Listed: 10 crystals that contain ruthenium, with their mean nearest-neighbour distance and density from PBEsol calculations in Quantum ESPRESSO. The column of mean atomic mass is derived from the formula alone. The calculations say nothing about whether every one of these crystals can be made. Some have only been described on paper.

| crystal | mean atomic mass (u) | mean nearest-neighbour distance (Å) | density (g/cm³) |
|---|---|---|---|
| VRuO4 (P2_1/c) | 36.00 | 1.928 | 6.58 |
| LiScRu2O6 (I-42m) | 35.00 | 1.986 | 5.44 |
| NbRuCN (R3m) | 55.00 | 2.061 | 8.70 |
| Nb4VRuN6 (P3m1) | 50.64 | 2.128 | 8.38 |
| Sr2RuBiO6 (Fm-3m) | 58.13 | 2.169 | 6.63 |
| CoNi2RuSi8 (Cm) | 41.84 | 2.314 | 5.25 |
| RuSi (P2_13) | 64.58 | 2.378 | 8.33 |
| PdRuSi4 (R-3m) | 53.30 | 2.431 | 5.80 |
| RuSe2 (Pa-3) | 86.34 | 2.459 | 8.32 |
| ScZr3Ru4 (Im-3m) | 90.36 | 2.785 | 9.03 |

Range of the density: from 5.25 g/cm³ for CoNi2RuSi8 to 9.03 g/cm³ for ScZr3Ru4. Crystals with a higher density mostly have a higher mean atomic mass as well. This does not hold for NbRuCN and RuSe2. The density of NbRuCN, 8.70 g/cm³, exceeds the 8.32 g/cm³ of RuSe2, but the mean atomic mass of NbRuCN is lower: 55.00 u against 86.34 u. RuSe2 has the heavier atoms but is still the less dense of the two. The reason is that its atoms take up more room: 17.2 Å³ per atom against 10.5 Å³ for NbRuCN. Density is the mean atomic mass divided by the volume per atom, so the larger volume outweighs the heavier atoms.